**Density, volume per atom and maximum atomic spin moment of crystals of four elements**

This table holds calculated density, volume per atom and maximum atomic spin moment for 12 crystals of four elements. The method was PBEsol, and the program VASP.

```
crystal	density (g/cm³)	volume per atom (Å³)	max. spin moment of an atom (μB)
LaCoPtSi2 (I-4m2)	8.9	16.8	0.8
VCrWO6 (P-42_1m)	6.9	10.3	2.7
BaCoPtAs2 (I-4m2)	8.7	20.5	1.0
Ti2TaNbO8 (Pnc2)	6.3	10.9	0.4
FeNiW2O8 (P2)	7.9	10.6	3.7
Cs2LiMoF6 (Fm-3m)	5.1	15.8	2.5
Sr3Mn2Br2O5 (I4/mmm)	5.2	16.3	3.6
Sr3ZnIrO6 (R-3c)	6.9	13.4	0.6
EuZn2SbP (P3m1)	6.6	21.9	6.6
LiFeS2O8 (C2/m)	3.1	11.4	4.0
MgCd2CoO4 (R3m)	5.6	13.7	2.5
CaCrMoO6 (P312)	4.3	12.2	1.9
```

The density does not follow the volume per atom in any evident way here. The relation used throughout is that density is the mean atomic mass, in u, divided by the volume per atom, in Å³, times 1.6605 for a result in g/cm³. The mean volume per atom is 12.3 Å³ among the 8 crystals that contain oxygen and 18.8 Å³ among the remainder.